**Maximum atomic spin moment and elastic constant C12, crystals that contain iron**

Maximum atomic spin moment and elastic constant C12 were calculated for 17 crystals that contain iron with PBEsol in the unnamed code and are collected below. Calculations like these say nothing about whether each crystal can actually be made. Some of them exist only on paper.

| crystal | structure | max. spin moment of an atom (μB) | C12 (GPa) |
|---|---|---|---|
| FeCu3Se4 | P-43m | 2.6 | 22 |
| ScCrFeCoO6 | R3 | 3.6 | 192 |
| FeCo8 | I4/mmm | 2.6 | 107 |
| LaScFeBiO6 | R3 | 3.7 | 124 |
| Fe6Ge2C | P-62m | 2.2 | 203 |
| Ba2Fe2Se2Cl2O | I4/mmm | 3.4 | 83 |
| Fe5Ni4Pt | P4/mmm | 2.6 | 73 |
| Mn2FeP6C6 | P-31m | 1.9 | 72 |
| Ba2Fe2Se2OF2 | I4/mmm | 3.3 | 68 |
| ZrFe2 | cubic Laves | 1.7 | 137 |
| FeCo8Ni3 | P-31m | 2.4 | 178 |
| Fe8Co3Ni | Pm-3m | 2.7 | 147 |
| Ba2FeHgS4 | P4/mmm | 2.7 | 29 |
| Fe2CoPb | F-43m | 2.8 | 147 |
| Al3Fe4 | I4/mmm | 2.1 | 96 |
| MgFeO2 | P4/mmm | 2.2 | 144 |
| Fe4Co3Pd | Im-3m | 2.8 | 207 |

In this set, elastic constant C12 does not follow maximum atomic spin moment in any clear way. Averaged over the 3 crystals that contain selenium, the elastic constant C12 is 58 GPa. Over the rest it is 133 GPa. The highest elastic constant C12 belongs to Fe4Co3Pd (207 GPa) and the lowest to FeCu3Se4 (22 GPa).